This report covers 9 films that contain calcium. Their band gap, ionisation energy and electron affinity were obtained from HSE06 calculations carried out with Quantum ESPRESSO. Before these calculations, the structures had already been relaxed with r2SCAN.

```
crystal,crystal structure,film,band gap (eV),ionisation energy (eV),electron affinity (eV)
CaZn2P2(11-20),P-3m1,8.0 Å,2.0,4.56,2.552
CaC2(010),C2/c,8.2 Å,3.4,6.21,2.778
CaMoO4(001),I4_1/a,5.7 Å,5.1,8.45,3.336
CaBr2(001),rutile,8.8 Å,5.3,7.38,2.053
Ca3Br2F4(111),–,"9 Å, Br at the surface",5.4,8.28,2.846
CaCl2(001),Pnnm,4.1 Å,6.8,8.94,2.091
Ca3Cl2F4(111),–,"9 Å, Cl at the surface",6.9,9.56,2.646
CaSO4(001),Cmcm,10.5 Å,7.2,8.33,1.143
CaF2(111),–,"9 Å, F at the surface",8.6,9.66,1.051
```

There is a tendency in the table: a higher ionisation energy mostly comes with a larger band gap. An example that breaks the trend is CaMoO4(001), which has a higher ionisation energy than Ca3Br2F4(111) (8.45 eV and 8.28 eV) but a band gap that is smaller (5.1 eV and 5.4 eV). In the ionisation energy column the two ends are CaF2(111) and CaZn2P2(11-20): CaF2(111) has the highest ionisation energy with 9.66 eV, and CaZn2P2(11-20) the lowest ionisation energy with 4.56 eV.